The table below lists the effective hole mass and band gap of 7 crystals of three elements, all calculated with LDA in GPAW. We took the crystal structures as relaxed beforehand with r2SCAN.

| crystal | hole mass (mₑ) | band gap (eV) |
|---|---|---|
| Al2InSb3 (Imm2) | 0.10 | 0.6 |
| Al4SbAs3 (Amm2) | 0.21 | 0.7 |
| ZnBeTe2 (Pmc2_1) | 0.31 | 1.8 |
| LiInSe2 (I-42d) | 0.41 | 1.5 |
| YTaO4 (Cmmm) | 2.30 | 2.6 |
| CsMnI3 (P6_3/mmc) | 2.37 | 1.5 |
| BaGe2O5 (P-1) | 2.47 | 2.1 |

The band gap spans from 0.6 eV for Al2InSb3 to 2.6 eV for YTaO4. Crystals with a larger effective hole mass mostly have a larger band gap as well. Not every pair fits. CsMnI3 has an effective hole mass of 2.37 mₑ and ZnBeTe2 one of 0.31 mₑ, so the effective hole mass of CsMnI3 is larger, but the band gap of CsMnI3 is smaller: 1.5 eV, compared with 1.8 eV for ZnBeTe2.

It is well known that LDA usually underestimates band gaps compared with measurement.